We computed shear modulus, mean nearest-neighbour distance and elastic constant C11 with PET-MAD-S 1.6 in UPET 0.3.1 for 18 crystals with the cubic perovskite structure that contain oxygen, and the table gives the results.

```json
[
  {"crystal": "CaMoO3", "shear modulus (GPa)": 59.97, "mean nearest-neighbour distance (Å)": 2.13, "C11 (GPa)": 344.68},
  {"crystal": "SrMoO3", "shear modulus (GPa)": 77.20, "mean nearest-neighbour distance (Å)": 2.15, "C11 (GPa)": 311.31},
  {"crystal": "MgSnO3", "shear modulus (GPa)": 83.55, "mean nearest-neighbour distance (Å)": 2.15, "C11 (GPa)": 348.64},
  {"crystal": "PbZrO3", "shear modulus (GPa)": 83.93, "mean nearest-neighbour distance (Å)": 2.25, "C11 (GPa)": 325.04},
  {"crystal": "SrNbO3", "shear modulus (GPa)": 85.51, "mean nearest-neighbour distance (Å)": 2.19, "C11 (GPa)": 362.44},
  {"crystal": "HfPbO3", "shear modulus (GPa)": 87.60, "mean nearest-neighbour distance (Å)": 2.24, "C11 (GPa)": 337.74},
  {"crystal": "AgWO3", "shear modulus (GPa)": 87.63, "mean nearest-neighbour distance (Å)": 2.11, "C11 (GPa)": 465.03},
  {"crystal": "SnPbO3", "shear modulus (GPa)": 88.46, "mean nearest-neighbour distance (Å)": 2.21, "C11 (GPa)": 299.84},
  {"crystal": "BaMoO3", "shear modulus (GPa)": 89.77, "mean nearest-neighbour distance (Å)": 2.19, "C11 (GPa)": 290.48},
  {"crystal": "NaMoO3", "shear modulus (GPa)": 93.51, "mean nearest-neighbour distance (Å)": 2.09, "C11 (GPa)": 369.50},
  {"crystal": "SrZrO3", "shear modulus (GPa)": 93.80, "mean nearest-neighbour distance (Å)": 2.24, "C11 (GPa)": 331.93},
  {"crystal": "BaNbO3", "shear modulus (GPa)": 94.20, "mean nearest-neighbour distance (Å)": 2.22, "C11 (GPa)": 324.73},
  {"crystal": "CaSnO3", "shear modulus (GPa)": 95.80, "mean nearest-neighbour distance (Å)": 2.18, "C11 (GPa)": 338.40},
  {"crystal": "BaTaO3", "shear modulus (GPa)": 99.82, "mean nearest-neighbour distance (Å)": 2.21, "C11 (GPa)": 368.94},
  {"crystal": "SrHfO3", "shear modulus (GPa)": 106.18, "mean nearest-neighbour distance (Å)": 2.23, "C11 (GPa)": 362.66},
  {"crystal": "BaTiO3", "shear modulus (GPa)": 114.46, "mean nearest-neighbour distance (Å)": 2.16, "C11 (GPa)": 302.13},
  {"crystal": "KTaO3", "shear modulus (GPa)": 117.75, "mean nearest-neighbour distance (Å)": 2.16, "C11 (GPa)": 394.42},
  {"crystal": "SrGeO3", "shear modulus (GPa)": 138.97, "mean nearest-neighbour distance (Å)": 2.06, "C11 (GPa)": 332.65}
]
```

At one end of the shear modulus range we find SrGeO3 with 138.97 GPa, and at the other end CaMoO3 with 59.97 GPa. Knowing the shear modulus of a crystal here tells you little about its elastic constant C11. AgWO3 and SnPbO3 have nearly the same shear modulus (87.63 GPa and 88.46 GPa), but clearly different elastic constants C11: 465.03 GPa against 299.84 GPa.